**Calculated surface energy, maximum atomic spin moment and density of states near the Fermi level of films that contain germanium**

This table gives the surface energy, maximum atomic spin moment and density of states near the Fermi level of 7 films that contain germanium. All values were calculated with PBEsol using the unnamed code.

| crystal | crystal structure | film | surface energy (J/m²) | max. spin moment of an atom (μB) | DOS within 0.2 eV of the Fermi level (states/eV per atom) |
|---|---|---|---|---|---|
| Fe2Co3Ge(10-10) | P-3m1 | 10.3 Å | 2.40 | 2.954 | 0.7 |
| HfMnGe(10-10) | P-62m | 22.6 Å | 2.45 | 2.756 | 0.9 |
| MgMnGe(100) | P4/nmm | 7.7 Å | 1.52 | 2.647 | 0.6 |
| HfFe6Ge6(10-11) | P6/mmm | 3.8 Å | 1.65 | 2.213 | 0.9 |
| Fe3Ge2(11-20) | P-6m2 | 3.9 Å | 1.68 | 1.991 | 1.2 |
| FeGe(001) | P2_13 | 6.9 Å | 1.69 | 1.881 | 0.9 |
| TiCoGe(10-10) | P-62m | 21.1 Å | 2.68 | 0.879 | 0.8 |

I obtain the highest surface energy for TiCoGe(10-10), with 2.68 J/m², and the lowest for MgMnGe(100), with 1.52 J/m². The maximum atomic spin moment and the surface energy do not appear to be related in any clear way here.